Using PBE+D3(BJ) in VASP, we obtained the density of states at the Fermi level and elastic constant C13 of 10 crystals that contain sulfur. The table shows them.

```
crystal            DOS at the Fermi level (states/eV per atom)  C13 (GPa)
SnSeS (P-3m1)                                              0.4       15.5
NbSeS (R3m)                                                0.9       10.0
NbS2 (P6_3/mmc)                                            1.0       12.1
TiSeS (P3m1)                                               0.3       15.1
PtSeS (P3m1)                                               0.1       39.2
TiSeS (P-3m1)                                              0.3       14.6
TaMoSe2S2 (P-6m2)                                          0.5       11.2
ReSeS (P-3m1)                                              0.6       41.0
TiMoS4 (P-6m2)                                             0.2       10.9
ReTeS (P-6m2)                                              0.8       19.6
```

We find no clear link between density of states at the Fermi level and elastic constant C13 in these crystals.